Below are 8 crystals of space group P6_3/mmc. For each, the table gives density and volume per atom as calculated with PBE in the unnamed plane-wave code.

```
crystal,density (g/cm³),volume per atom (Å³)
RbMgH2,2.33,19.92
Ca3As,2.82,28.69
Si2S,3.00,16.27
Ti,4.07,19.55
Ti2H,4.46,12.01
Ba3PdOs,7.00,33.64
TiCd3Pd,7.34,22.25
Ta3Ag,14.92,18.11
```

For volume per atom, the top value is 33.64 Å³, for Ba3PdOs. The bottom value is 12.01 Å³, for Ti2H. No clear trend connects volume per atom with density for these crystals. Density (g/cm³) = 1.6605 × mean atomic mass (u) / volume per atom (Å³).